# Crystals that contain palladium: Debye temperature and density

This page collects Debye temperature and density for 10 crystals that contain palladium. All values come from PET-OMat-S calculations in UPET 0.3.1.

```
crystal      structure  elastic Debye temperature (K)  density (g/cm³)
NiPdBiSb          P3m1                          202.8             10.1
Pd2Pt4Ge3         Amm2                          204.4             14.1
Pd2Sb2PCl         P2_1                          206.5              6.9
CdAuPdPt          P2/m                          210.2             14.9
Pd2Pt3RuSi3       Amm2                          313.1             12.4
Co9Pd             Amm2                          445.9              9.3
Na4PdPtAs4        C2/m                          183.6              5.0
Fe2Ni2Pd3Pt       Amm2                          353.6             11.4
Mn3PdN           Pm-3m                          333.5              7.8
Ni3PdSi4        P2_1/m                          426.7              6.4
```

For density, the values run between 5.0 g/cm³ for Na4PdPtAs4 and 14.9 g/cm³ for CdAuPdPt. We find no clear link between Debye temperature and density in these data. NiPdBiSb and Pd2Pt4Ge3 have nearly the same Debye temperature (202.8 K and 204.4 K), but clearly different densities (10.1 g/cm³ and 14.1 g/cm³).